### Films that contain aluminium: ionisation energy and band gap

Using GPAW 26.7.0 with HSE06@PBE, we computed the ionisation energy and band gap of 9 films that contain aluminium. The results are listed in the table. For the geometry, structures that had previously been relaxed with PBEsol were used.

```
crystal	crystal structure	film	ionisation energy (eV)	band gap (eV)
NbAlO4(100)	C2/m	17.4 Å	8.92	5.211
Al2Ga2P2NCl3(100)	–	10 Å, N at the surface	7.03	3.025
Al3InN4(11-20)	P3m1	6.4 Å	6.26	2.616
Al3Ga2P4N(010)	Cm	7.4 Å	6.05	2.262
AlGaSe3(010)	Cm	3.8 Å	5.75	1.811
AlIn2P3(010)	Imm2	18.2 Å	5.70	1.873
AlGaAg2As2I2(100)	C2	12.3 Å	5.45	1.598
Al2CS(11-20)	R3m	6.9 Å	5.42	1.981
AlGaPN(010)	Cm	8.7 Å	5.26	1.656
```

NbAlO4(100) had the largest band gap of all the crystals, 5.211 eV, whereas the band gap of AlGaAg2As2I2(100) was the smallest, 1.598 eV. I found that a larger band gap usually went together with a higher ionisation energy. This did not hold for Al2CS(11-20) and AlGaSe3(010). The band gap of Al2CS(11-20) was larger, 1.981 eV against 1.811 eV, yet its ionisation energy was lower, 5.42 eV against 5.75 eV.